Table of distance to the site's neighbours and change in volume per atom for point defects in crystals that contain titanium

We calculated the distance to the site's neighbours and change in volume per atom of 15 point defects in crystals that contain titanium. The method was PBEsol. The program was VASP. The results are collected in the table below.

| crystal | crystal structure | defect | mean distance to neighbours (Å) | change in volume (%) |
|---|---|---|---|---|
| HfTi2VO8 | Pm | Fe-doped, cell of 24 atoms | 1.97 | -0.916 |
| Ti2AlRu | P4/mmm | 25% Ga | 2.86 | -0.276 |
| TiSnO4 | F-43m | Ga-doped, cell of 24 atoms | 1.80 | 0.041 |
| TiWN2 | P-6m2 | 5.56% C | 2.16 | 0.315 |
| HfTi2N3 | P-3m1 | 25% Zr | 2.24 | 0.323 |
| TiPt3 | Cu3Au type | Ag-doped, cell of 32 atoms | 2.78 | 0.328 |
| TiSiC2 | P6_3mc | Sc-doped, cell of 32 atoms | 2.13 | 1.325 |
| PbTiO3 | P4mm | 25% In | 2.56 | 1.422 |
| TiSi | Cmmm | 6.25% Hf | 2.79 | 1.479 |
| HfTiN2 | Pmmm | S-doped, +0.5% biaxial strain in the (100) plane, cell of 32 atoms | 2.40 | 1.505 |
| TiCo2 | cubic Laves | 12.5% Zr | 2.80 | 1.555 |
| YTiSi | P4/nmm | 25% Al | 2.88 | 2.188 |
| SrTiO3 | Amm2 | 25% Nb | 1.97 | 2.408 |
| TiO2 | P2_1/c | Hf-doped, cell of 24 atoms | 2.09 | 2.562 |
| TiB | Pnma | 12.5% Hf | 2.43 | 2.967 |

The change in volume per atom is largest for TiB with 12.5% Hf. Its value is 2.967 %. The change in volume per atom is smallest for Fe-doped HfTi2VO8. Its value is -0.916 %. We looked for a connection between the change in volume per atom and the distance to the site's neighbours. In this table, none is clearly visible.